Electron affinity, band gap and ionisation energy for a set of films with (010) faces

The table below lists the electron affinity, band gap and ionisation energy of 6 films with (010) faces, calculated with PBEsol in VASP 6.6.1.

```json
[
  {"crystal": "SrCaCd4Sb4(010)", "crystal structure": "C2/m", "film": "9.4 Å", "electron affinity (eV)": 3.3, "band gap (eV)": 0.7, "ionisation energy (eV)": 4.05},
  {"crystal": "SiGe(010)", "crystal structure": "Ama2", "film": "11.1 Å, H-capped", "electron affinity (eV)": 3.7, "band gap (eV)": 1.0, "ionisation energy (eV)": 4.72},
  {"crystal": "GaAlAs2(010)", "crystal structure": "Pmc2_1", "film": "6.9 Å", "electron affinity (eV)": 3.9, "band gap (eV)": 1.3, "ionisation energy (eV)": 5.18},
  {"crystal": "Ga2Se3(010)", "crystal structure": "–", "film": "12 Å, Se at the surface", "electron affinity (eV)": 4.1, "band gap (eV)": 1.3, "ionisation energy (eV)": 5.39},
  {"crystal": "Li2TiO3(010)", "crystal structure": "Immm", "film": "3.9 Å", "electron affinity (eV)": 2.7, "band gap (eV)": 3.3, "ionisation energy (eV)": 6.05},
  {"crystal": "LaTaO4(010)", "crystal structure": "C2/c", "film": "17.1 Å", "electron affinity (eV)": 3.2, "band gap (eV)": 3.7, "ionisation energy (eV)": 6.90}
]
```

The largest band gap in the table belongs to LaTaO4(010) and the smallest band gap to SrCaCd4Sb4(010). In most cases, the crystals whose ionisation energy is higher are also those whose band gap is larger.